**Crystals that contain oxygen, with density and mean nearest-neighbour distance**

Given below are density and mean nearest-neighbour distance of 11 crystals that contain oxygen, as calculated with PET-OMat-S using UPET 0.3.1.

```
crystal            density (g/cm³)  mean nearest-neighbour distance (Å)
Cd2TeO (P3m1)                6.003                                2.391
Ti2S3O (Amm2)                3.382                                2.176
ScGaIn2O6 (R3)               6.064                                2.048
Li2MnFeO4 (I-4m2)            4.232                                2.018
MgZn3O4 (Pmm2)               4.780                                1.996
Ti2FeRuO6 (R3)               5.459                                1.952
TiVMn2O6 (R3)                4.519                                1.949
Ti2MnZnO6 (R3)               4.718                                1.928
VMn3O8 (C2/m)                4.792                                1.924
Nb2MoO8 (Cmm2)               4.236                                1.858
HfSi3O8 (P2)                 6.058                                1.793
```

The mean nearest-neighbour distance and the density appear unrelated here. Cd2TeO has the largest mean nearest-neighbour distance in the table, at 2.391 Å. HfSi3O8 has the smallest, at 1.793 Å.